For 17 crystals that contain copper, the densities of states near the Fermi level were calculated with RPBE, using SIESTA 5.4.2, and are listed below. The geometries had been relaxed with PBEsol before the present calculations. The calculations do not determine the mean atomic mass, which the formula gives.

```
crystal,structure,DOS within 0.2 eV of the Fermi level (states/eV per atom),mean atomic mass (u)
Co2Ni2Cu,R-3m,1.08,59.76
ZrCu,Cm,0.98,77.39
CuAgRh,P3m1,0.86,91.44
CuAgIr,P3m1,0.73,121.21
CoCu2Ag,P-6m2,0.65,73.47
La2CuAgSi2,P-6m2,0.61,84.23
CoCu5,P2/m,0.55,62.78
AlNiCu,P3m1,0.55,49.74
LaCu4Pd,R3m,0.50,83.25
AlCuPt,P3m1,0.44,95.20
SrCu2As2,I4/mmm,0.36,72.91
La2TiCuSe6,Fm-3m,0.34,86.31
Al2Cu,I4/mcm,0.34,39.17
Al4Cu,Ccce,0.33,34.29
Cu3AuSn4,C2/m,0.31,107.81
Al3Cu4,R-3m,0.31,47.88
Al2CuAu,P2_1/m,0.23,78.62
```

Ordering the crystals by mean atomic mass gives no recognisable order in the density of states near the Fermi level. For ZrCu and Al2CuAu, the mean atomic mass nearly coincides (77.39 u, 78.62 u), while the density of states near the Fermi level separates them (0.98 states/eV per atom, 0.23 states/eV per atom).